Crystals of space group Fm-3m: maximum zone-centre phonon frequency without LO shift, formation energy and volume per atom

Below are maximum zone-centre phonon frequency without LO shift, formation energy and volume per atom of 9 crystals of space group Fm-3m. None of the values is measured. They were computed in MACE with MACE-MPA-0.

```
crystal,"max. phonon at Γ, no LO shift (cm⁻¹)",formation energy (eV/atom),volume per atom (Å³)
Ni3Pd,221.73,0.12,12.201
Li3Sb,335.27,-0.64,17.638
RbPb2IO6,719.75,-0.87,17.350
ZrTiGe2O6,836.68,-2.10,13.030
Mg2ZrSnO6,871.94,-2.13,13.500
Li6MnCl8,388.38,-1.78,18.888
HfTiGe2O6,849.60,-2.20,12.771
Fe3Rh,222.95,0.00,12.819
Sr2HgOsO6,770.38,-1.68,14.915
```

The maximum zone-centre phonon frequency without LO shift and the formation energy tend to move in opposite directions. Crystals with a higher maximum zone-centre phonon frequency without LO shift mostly have a lower formation energy. RbPb2IO6 goes against this trend. Its maximum zone-centre phonon frequency without LO shift is higher than that of Li6MnCl8, 719.75 cm⁻¹ against 388.38 cm⁻¹. Yet its formation energy is higher, -0.87 eV/atom against -1.78 eV/atom. For formation energy, Ni3Pd leads with 0.12 eV/atom. HfTiGe2O6 comes last with -2.20 eV/atom.